The table below lists the maximum zone-centre phonon frequency without LO shift, minimum optical phonon frequency and mean nearest-neighbour distance of 10 crystals of space group R3, calculated with PET-OMat-S in UPET 0.3.1.

```
crystal    max. phonon at Γ, no LO shift (cm⁻¹)  min. optical phonon at Γ (cm⁻¹)  mean nearest-neighbour distance (Å)
TaNb5P6                                   415.7                           -83.07                                 2.43
NiRu3Si4                                  417.6                           117.93                                 2.40
Li2TaNbS6                                 441.3                            73.25                                 2.40
Cu5AuCl6                                  267.4                           -42.79                                 2.32
Cd2GeSnO6                                 666.5                            83.69                                 2.02
BaHfAl2O6                                 678.6                           150.93                                 2.00
TaNb5N6                                   650.8                           -57.01                                 2.00
TiMnAl2O6                                 728.8                           150.12                                 1.91
VAl3O6                                    693.6                           254.07                                 1.89
LiNbMoO6                                  906.2                           123.51                                 1.87
```

The maximum zone-centre phonon frequency without LO shift and the mean nearest-neighbour distance tend to move in opposite directions: where the maximum zone-centre phonon frequency without LO shift is higher, the mean nearest-neighbour distance is mostly smaller. Comparing NiRu3Si4 with Cu5AuCl6 gives a counterexample. The maximum zone-centre phonon frequency without LO shift is higher for NiRu3Si4 (417.6 cm⁻¹ against 267.4 cm⁻¹), while the mean nearest-neighbour distance is larger (2.40 Å against 2.32 Å). Of the crystals in the table, TaNb5P6 has the largest mean nearest-neighbour distance (2.43 Å) and LiNbMoO6 the smallest (1.87 Å).

In the table of phonon frequencies, a negative entry stands for an imaginary frequency, and any such entry means the structure is not stable as given.